### Change in volume per atom and distance to the site's neighbours of point defects in crystals that contain iron

The change in volume per atom and distance to the site's neighbours of 6 point defects in crystals that contain iron were computed at the PET-OMat-S level with UPET. The table below collects the results.

| crystal | crystal structure | defect | change in volume (%) | mean distance to neighbours (Å) |
|---|---|---|---|---|
| Fe2Co2Ni7Pt | Pmm2 | 14.3% Cu | 0.869 | 2.5507 |
| FeB4 | Pnnm | 3.12% C | -0.307 | 1.9040 |
| GaFe3 | Cu3Au type | Mn-doped, cell of 32 atoms | 0.198 | 2.5941 |
| Ti2MnFe | P4/mmm | Au-doped, +1.5% biaxial strain in the (001) plane, cell of 32 atoms | 0.796 | 2.7046 |
| FeNiB2 | Amm2 | 25% Co | -0.154 | 2.1364 |
| VFeRu2 | Heusler | 25% Ta | 2.509 | 2.6572 |

VFeRu2 with 25% Ta had the largest change in volume per atom in the table (2.509 %), and FeB4 with 3.12% C had the smallest change in volume per atom (-0.307 %). A larger change in volume per atom generally went together with a larger distance to the site's neighbours. Against this tendency, the distance to the site's neighbours of Fe2Co2Ni7Pt with 14.3% Cu (2.5507 Å) was smaller than that of Mn-doped GaFe3 (2.5941 Å), even though its change in volume per atom was larger (0.869 % against 0.198 %).